### A comparison of effective hole mass and longitudinal speed of sound across crystals that contain calcium

For 10 crystals that contain calcium, we collect here the effective hole mass and longitudinal speed of sound as obtained from PBEsol calculations carried out in Quantum ESPRESSO 7.5.

| crystal | structure | hole mass (mₑ) | longitudinal speed of sound (km/s) |
|---|---|---|---|
| Ca3SeS2 | P-6m2 | 0.67 | 5.8 |
| Ca2MgS3 | Immm | 0.49 | 6.8 |
| SrCa2Te3 | P-3m1 | 0.31 | 3.9 |
| CaZn3O4 | P-43m | 0.89 | 5.8 |
| CaCl2 | Pnnm | 3.16 | 4.1 |
| BaCaLi2H6 | Fm-3m | 0.29 | 6.0 |
| Ca2PBr | R-3m | 0.67 | 4.8 |
| Sr2CaAsBr3 | P4/mmm | 0.32 | 4.0 |
| CaTa2O6 | P-31m | 2.05 | 5.1 |
| CaPbF4 | R-3m | 4.65 | 4.5 |

Knowing the longitudinal speed of sound of a crystal in this set says little about its effective hole mass. The longitudinal speed of sound ranges from 3.9 km/s for SrCa2Te3 to 6.8 km/s for Ca2MgS3.